## Table: change in volume per atom and distance to the site's neighbours for point defects in crystals that contain boron

Runs with PET-OMAD-S in UPET give the change in volume per atom and distance to the site's neighbours of 12 point defects in crystals that contain boron shown below.

```
crystal    crystal structure                      defect  change in volume (%)  mean distance to neighbours (Å)
LaNiBN                P4/nmm                     12.5% F                  1.77                            2.468
ZrB2                  P6/mmm   V-doped, cell of 24 atoms                 -2.81                            2.460
TaZnB4                  Pmmm  Ga-doped, cell of 24 atoms                  0.23                            2.429
AlBAs2                   R3m  Si-doped, cell of 28 atoms                  3.07                            2.429
Al4BSbAs4                 Cm  Be-doped, cell of 30 atoms                 -2.10                            2.359
GaB5As6                 Pmm2  Zn-doped, cell of 24 atoms                  4.14                            2.342
VB2                   P6/mmm   W-doped, cell of 24 atoms                  1.66                            2.318
Ga2BP3                    Pm  Zn-doped, cell of 24 atoms                 -0.59                            2.271
Ta3V3B4                 P2/m                     12.5% N                 -0.88                            2.156
ScRh3B                 Pm-3m                     12.5% C                 -0.23                            2.008
ReB2                P6_3/mmc   C-doped, cell of 24 atoms                 -0.64                            1.777
YB6                    Pm-3m                     4.17% C                 -0.31                            1.629
```

Sorted by change in volume per atom, the crystals show no clear pattern in distance to the site's neighbours. The mean change in volume per atom is 1.70 % for the 3 crystals that contain arsenic and -0.20 % for all others.